## Density and volume per atom for crystals of space group Cmmm that contain tungsten

Here are density and volume per atom for 7 crystals of space group Cmmm that contain tungsten. The calculations used PBEsol and were carried out in Quantum ESPRESSO. Unlike the other columns, the mean atomic mass needs no calculation. It is fixed by the formula.

```
crystal  mean atomic mass (u)  density (g/cm³)  volume per atom (Å³)
NbW3                   161.11            16.68                16.037
Ti3TaW4                132.49            13.76                15.989
VW3                    150.62            16.63                15.044
FeW                    119.84            14.89                13.364
TaW3                   183.12            18.93                16.065
CrWSi4                  58.03             7.65                12.601
WSi                    105.96            12.37                14.219
```

Where the mean atomic mass is higher, the volume per atom is usually larger too. Compare VW3 with Ti3TaW4. The mean atomic mass of VW3, 150.62 u, is higher than the 132.49 u of Ti3TaW4. The volume per atom of VW3, 15.044 Å³, is smaller than the 15.989 Å³ of Ti3TaW4. This goes against the tendency. The series VW3 15.044 Å³, NbW3 16.037 Å³, TaW3 16.065 Å³ replaces one element by the next one down its group. Each step raises the volume per atom.